# Table of mean nearest-neighbour distance and minimum optical phonon frequency for crystals that contain carbon

The mean nearest-neighbour distance and minimum optical phonon frequency of 9 crystals that contain carbon were calculated with optB88-vdW, using CP2K 2026.2, and are collected in the table. The mean atomic mass needs no calculation beyond the formula itself.

| crystal | structure | mean nearest-neighbour distance (Å) | min. optical phonon at Γ (cm⁻¹) | mean atomic mass (u) |
|---|---|---|---|---|
| CaCN2 | R-3m | 1.5475 | 235.8 | 20.0 |
| LuC2 | I4/mmm | 1.6548 | 318.3 | 66.3 |
| YC2 | I4/mmm | 1.6757 | 329.4 | 37.6 |
| Hf2CN4 | P-3m1 | 1.7203 | 115.2 | 60.7 |
| HfSiC2 | R3m | 1.9701 | 142.3 | 57.6 |
| HfSiC2 | P3m1 | 1.9850 | 172.4 | 57.6 |
| Si4GeC3 | P-43m | 2.0095 | 218.3 | 27.6 |
| Si2GeC | Pmm2 | 2.1095 | 166.9 | 35.2 |
| PtSiSnC | R3m | 2.1255 | 78.5 | 88.5 |

The extremes of minimum optical phonon frequency are YC2 with 329.4 cm⁻¹ and PtSiSnC with 78.5 cm⁻¹. Where the mean nearest-neighbour distance is larger, the minimum optical phonon frequency is mostly lower. Compare Si4GeC3 with Hf2CN4: the mean nearest-neighbour distance is 2.0095 Å and 1.7203 Å respectively, so Si4GeC3 has the larger mean nearest-neighbour distance, yet its minimum optical phonon frequency is higher (218.3 cm⁻¹ against 115.2 cm⁻¹). The tendency also fails for YC2 and CaCN2. Although YC2 has the larger mean nearest-neighbour distance of the two (1.6757 Å, against 1.5475 Å for CaCN2), its minimum optical phonon frequency is higher: 329.4 cm⁻¹ as opposed to 235.8 cm⁻¹. Splitting the table, the 5 crystals that contain silicon average 155.7 cm⁻¹ in minimum optical phonon frequency, while the others average 249.7 cm⁻¹.